**Mean nearest-neighbour distance and maximum zone-centre phonon frequency without LO shift for a set of crystals that contain zirconium**

The mean nearest-neighbour distance and maximum zone-centre phonon frequency without LO shift shown below were computed for 12 crystals that contain zirconium using PET-OMAD-S in UPET.

| crystal | structure | mean nearest-neighbour distance (Å) | max. phonon at Γ, no LO shift (cm⁻¹) |
|---|---|---|---|
| ZrGa3 | Cu3Au type | 2.866 | 217.82 |
| Zr3Ti4N7 | C2/m | 2.138 | 623.75 |
| ZrTiGe2 | Cmmm | 2.642 | 279.94 |
| Zr2Ni | I4/mcm | 2.675 | 227.63 |
| ZrHfSi4N8 | Pm | 1.779 | 1003.70 |
| Zr3RuN4 | P-6m2 | 2.225 | 622.97 |
| ZrAlCN | P4/mmm | 2.206 | 586.70 |
| Zr2Hf2Ti3N7 | R3m | 2.181 | 573.44 |
| ZrHfSi2 | Pmn2_1 | 2.578 | 396.28 |
| ZrWC | P3m1 | 2.180 | 608.74 |
| ZrTe | WC type | 2.896 | 210.43 |
| ZrHfO4 | P-4m2 | 2.061 | 638.04 |

In most cases, a crystal with a larger mean nearest-neighbour distance than another has a lower maximum zone-centre phonon frequency without LO shift. Not every pair follows this pattern. Although Zr3RuN4 has a larger mean nearest-neighbour distance than Zr2Hf2Ti3N7, 2.225 Å versus 2.181 Å, its maximum zone-centre phonon frequency without LO shift of 622.97 cm⁻¹ is higher than that of Zr2Hf2Ti3N7, which is 573.44 cm⁻¹. The mean nearest-neighbour distance ranges from 1.779 Å for ZrHfSi4N8 to 2.896 Å for ZrTe. Whether all of these crystals can be prepared is not something these calculations can show, and a number of them exist only on paper.